**Calculated effective hole mass and effective electron mass for crystals of space group P4/m**

We use VASP with r2SCAN to calculate the effective hole mass and effective electron mass of 6 crystals of space group P4/m. The table shows the results. The calculations use crystal structures that we relax beforehand with PBEsol. We do not calculate the mean atomic mass. We take it from the formula of each crystal. The calculations leave open whether each crystal can be made. Some of them are known only on paper.

```json
[
  {"crystal": "Sr2HfTiO6", "hole mass (mₑ)": 1.25, "mean atomic mass (u)": 49.8, "electron mass (mₑ)": 0.711},
  {"crystal": "Sr2ZrHfO6", "hole mass (mₑ)": 1.24, "mean atomic mass (u)": 54.1, "electron mass (mₑ)": 0.527},
  {"crystal": "Sr2HfSnO6", "hole mass (mₑ)": 1.14, "mean atomic mass (u)": 56.8, "electron mass (mₑ)": 0.476},
  {"crystal": "Li2TaNbO6", "hole mass (mₑ)": 1.75, "mean atomic mass (u)": 38.4, "electron mass (mₑ)": 0.468},
  {"crystal": "Sr2HfPbO6", "hole mass (mₑ)": 1.35, "mean atomic mass (u)": 65.7, "electron mass (mₑ)": 0.355},
  {"crystal": "Cs2GeSnBr6", "hole mass (mₑ)": 0.05, "mean atomic mass (u)": 93.7, "electron mass (mₑ)": 0.102}
]
```

- As a rule, the table shows a lower mean atomic mass for crystals whose effective electron mass is larger.
- Compared with Li2TaNbO6, Sr2ZrHfO6 goes against the trend. It has a larger effective electron mass, 0.527 mₑ instead of 0.468 mₑ, and still its mean atomic mass of 54.1 u is higher than the 38.4 u of Li2TaNbO6.
- At 0.711 mₑ, the effective electron mass of Sr2HfTiO6 is the largest effective electron mass in the table. The smallest effective electron mass belongs to Cs2GeSnBr6, with 0.102 mₑ.